This data set holds 12 films that contain selenium with their surface energy and mean nearest-neighbour distance, all calculated with SevenNet-l3i5 using SevenNet.

\begin{tabular}{lrrrr}
\hline
crystal & crystal structure & film & surface energy (J/m²) & mean nearest-neighbour distance (Å) \\
\hline
BaSe(001) & rock salt & 16.4 Å & 0.26 & 3.2873 \\
Cd5Te2SeS2(11-20) & R3m & 8.7 Å & 0.19 & 2.6301 \\
Ge5Te3SeS(010) & Cm & 8.2 Å & 0.23 & 2.5949 \\
Mg2SeS(110) & P4/mmm & 5.3 Å & 0.26 & 2.5861 \\
GaMo4Se8(001) & F-43m & 15.2 Å & 0.24 & 2.4725 \\
ZnHgSe2(11-20) & R3m & 4.2 Å & 0.13 & 2.4713 \\
Zn2TeSe(11-20) & R3m & 4.2 Å & 0.19 & 2.4671 \\
Pd2TeSe3(100) & P2\_1 & 6.1 Å & 0.16 & 2.4556 \\
Zn5TeSe4(100) & I-4m2 & 4.1 Å & 0.25 & 2.4295 \\
CuSe2(100) & Pnnm & 12.4 Å & 0.21 & 2.4084 \\
NiAsSe(001) & P2\_13 & 8.8 Å & 0.40 & 2.3659 \\
FeAsSe(010) & P2\_1/c & 5.8 Å & 0.89 & 2.3304 \\
\hline
\end{tabular}

The table showed no evident trend linking the surface energy to the mean nearest-neighbour distance. Of all entries, FeAsSe(010) had the highest surface energy, at 0.89 J/m², and ZnHgSe2(11-20) the lowest, at 0.13 J/m².